## The change in volume per atom, substitution energy and distance to the site's neighbours of carbon-doped crystals

I ran PBEsol calculations in the unnamed plane-wave code for 7 carbon-doped crystals, and the table gives the change in volume per atom, substitution energy and distance to the site's neighbours that came out of them.

| crystal | crystal structure | defect | change in volume (%) | substitution energy (eV) | mean distance to neighbours (Å) |
|---|---|---|---|---|---|
| ZnS | wurtzite | C-doped, cell of 48 atoms | -1.4 | 6.2 | 2.09 |
| GaSb | zinc blende | C-doped, cell of 32 atoms | -2.7 | 3.9 | 2.30 |
| Cu2ZnSnSe4 | I-42m | C-doped, cell of 32 atoms | -3.5 | 3.8 | 1.97 |
| Sc3InN2 | P6_3/mmc | C-doped, cell of 36 atoms | 0.8 | 2.8 | 2.24 |
| MoB4 | Immm | C-doped, cell of 25 atoms | -0.7 | 1.8 | 1.82 |
| Zr5HfN6 | P2/m | C-doped, cell of 24 atoms | 0.7 | 1.7 | 2.27 |
| Hf5N4 | R-3m | C-doped, cell of 36 atoms | 0.4 | 1.4 | 2.25 |

In this table I see no clear relation between the distance to the site's neighbours and the change in volume per atom. Of the crystals in the table, 3 contain nitrogen. Their mean distance to the site's neighbours is 2.25 Å, while the others average 2.04 Å. The defects are neutral, and their energies are for atoms exchanged with the pure elements.